## A comparison of mean nearest-neighbour distance and density among crystals of space group P2/m

This screening covered 8 crystals of space group P2/m. Their mean nearest-neighbour distance and density were computed with PET-OMat-S in UPET 0.3.1 and are collected in the table. Keep in mind that the mean atomic mass is taken from the formula and is not an output of the calculations.

```
crystal     mean nearest-neighbour distance (Å)  mean atomic mass (u)  density (g/cm³)
LiV2AgO4                                 1.9816                 35.09            4.674
ScGaInBN4                                1.7052                 37.04            4.578
TiTa2VO8                                 1.9730                 49.06            6.965
TiTaNi2Si4                               2.4246                 57.32            6.936
Ta3NbO8                                  2.0179                 63.65            8.755
TiTa2NbB4                                2.2854                 68.24            9.409
GeSnPb2Cl8                               2.9334                 74.11            4.438
Ni3AuSn4                                 2.5828                105.99            9.335
```

ScGaInBN4 and GeSnPb2Cl8 mark the lower and upper limits of the mean nearest-neighbour distance, with 1.7052 Å and 2.9334 Å respectively. Where the mean atomic mass is higher, the mean nearest-neighbour distance is usually larger too. The rule does not hold for every pair. Although ScGaInBN4 has the higher mean atomic mass (37.04 u, compared with 35.09 u for LiV2AgO4), its mean nearest-neighbour distance of 1.7052 Å is smaller than the 1.9816 Å of LiV2AgO4.